The following table gives calculated values for the maximum gap near the Fermi level and maximum atomic spin moment of 12 selenium-doped crystals. All values come from r2SCAN calculations performed in GPAW.

```
crystal      crystal structure                      defect  max. gap near the Fermi level (eV)  max. spin moment of an atom (μB)
K2BrCl                    R-3m  Se-doped, cell of 28 atoms                               3.241                               0.4
B6P                       R-3m  Se-doped, cell of 28 atoms                               1.368                               0.3
Li3BrCl2                  Immm  Se-doped, cell of 30 atoms                               4.508                               0.3
CaCl2                     Pnnm  Se-doped, cell of 24 atoms                               3.477                               0.4
SrF2                  fluorite  Se-doped, cell of 24 atoms                               4.768                               0.4
BaBrF                   P4/nmm  Se-doped, cell of 24 atoms                               3.622                               0.4
Na4AgCl5                  Immm  Se-doped, cell of 30 atoms                               2.554                               0.2
BaBr2                     Pnma  Se-doped, cell of 24 atoms                               2.836                               0.4
BaClF                   P4/nmm  Se-doped, cell of 24 atoms                               3.806                               0.4
NaCl                 rock salt  Se-doped, cell of 32 atoms                               4.440                               0.3
Mg4AsBr3Cl2              P-62m  Se-doped, cell of 30 atoms                               1.347                               0.2
MnH4Cl2O2                 C2/m  Se-doped, cell of 36 atoms                               1.540                               4.4
```

The maximum gap near the Fermi level is largest for Se-doped SrF2, with 4.768 eV, and smallest for Se-doped Mg4AsBr3Cl2, with 1.347 eV. Within this set, the maximum atomic spin moment does not follow the maximum gap near the Fermi level in any recognizable way.